Listed below are 6 crystals that contain cadmium together with their entropy at 298 K and formation energy. These values were obtained from calculations with PBEsol performed in VASP 6.6.1.

| crystal | structure | entropy at 298 K (J/(K·mol of atoms)) | formation energy (eV/atom) |
|---|---|---|---|
| Cd4Te3Se | P-4m2 | 46.5 | −0.41 |
| LiCd | Fd-3m | 35.1 | −0.27 |
| CdGeAs2 | I-42d | 37.6 | −0.05 |
| CdPbTeSe | R3m | 50.3 | −0.39 |
| CdHgTeSe | Pmm2 | 48.7 | −0.30 |
| HgCdSe2 | R3m | 46.2 | −0.38 |

On the whole, the entropy at 298 K decreased as the formation energy increased, so that crystals with a higher formation energy mostly had a lower entropy at 298 K. A comparison of CdGeAs2 and LiCd gave a contrary result: CdGeAs2 had a higher formation energy (−0.05 eV/atom, against −0.27 eV/atom for LiCd), but its entropy at 298 K was higher (37.6 J/(K·mol of atoms), against 35.1 J/(K·mol of atoms)). A mean formation energy of −0.37 eV/atom was found for the 3 crystals that contain tellurium, and one of −0.23 eV/atom for the rest.